Calculated distance to the site's neighbours and substitution energy, point defects in crystals that contain oxygen

This data set holds 20 point defects in crystals that contain oxygen with their distance to the site's neighbours and substitution energy, all calculated with MACE-MPA-0 using MACE.

| crystal | crystal structure | defect | mean distance to neighbours (Å) | substitution energy (eV) |
|---|---|---|---|---|
| LiNbO3 | R3c | Zn-doped, cell of 40 atoms | 2.06 | 10.060 |
| YAlO3 | R-3c | Zn-doped, cell of 40 atoms | 2.05 | 5.708 |
| RbTlO | P4/nmm | N-doped, cell of 24 atoms | 2.10 | 5.119 |
| Ca2Ta2O7 | Fd-3m | S-doped, cell of 44 atoms | 2.34 | 4.783 |
| HfSiO4 | F-43m | Ga-doped, cell of 24 atoms | 1.84 | 4.742 |
| LiAlO2 | R-3m | Ge-doped, +1% biaxial strain in the (0001) plane, cell of 52 atoms | 1.93 | 4.724 |
| Zr3O | R-3c | Se-doped, cell of 32 atoms | 2.55 | 4.643 |
| MgZn3O4 | P3m1 | Cu-doped, cell of 32 atoms | 2.03 | 4.557 |
| Sr2ZrTiO6 | I4/m | N-doped, cell of 40 atoms | 2.00 | 4.520 |
| BaTiO3 | Cmm2 | H-doped, +2.4% biaxial strain in the (110) plane, cell of 30 atoms | 2.18 | 3.956 |
| IrO2 | P4_2/mnm | As-doped, cell of 24 atoms | 2.23 | 3.905 |
| Ca3SiO5 | R3m | Cl-doped, cell of 27 atoms | 2.21 | 3.767 |
| AlInCu2O4 | P2/m | Cl-doped, cell of 32 atoms | 2.53 | 3.368 |
| Sr2SnO4 | Cmce | Bi-doped, cell of 28 atoms | 2.19 | 2.304 |
| HfO2 | P4_2/nmc | Y-doped, +0.75% biaxial strain in the (001) plane, cell of 24 atoms | 2.27 | 1.991 |
| Zn5CdO6 | P3m1 | Cl-doped, cell of 36 atoms | 2.45 | 1.769 |
| In2Si2O7 | C2/m | Ge-doped, cell of 33 atoms | 1.97 | 0.996 |
| MgZnSn4O10 | Amm2 | Sb-doped, cell of 48 atoms | 2.04 | 0.943 |
| Mg2TiGeO6 | R3 | Hf-doped, cell of 40 atoms | 2.08 | -0.935 |
| In2CdO4 | spinel | Al-doped, cell of 28 atoms | 1.87 | -2.783 |

No clear connection between the distance to the site's neighbours and the substitution energy appeared in these data. The substitution energy was highest for Zn-doped LiNbO3 and lowest for Al-doped In2CdO4, with values of 10.060 eV and -2.783 eV. All defects were treated as neutral. Their energies refer to atoms exchanged with the pure elements.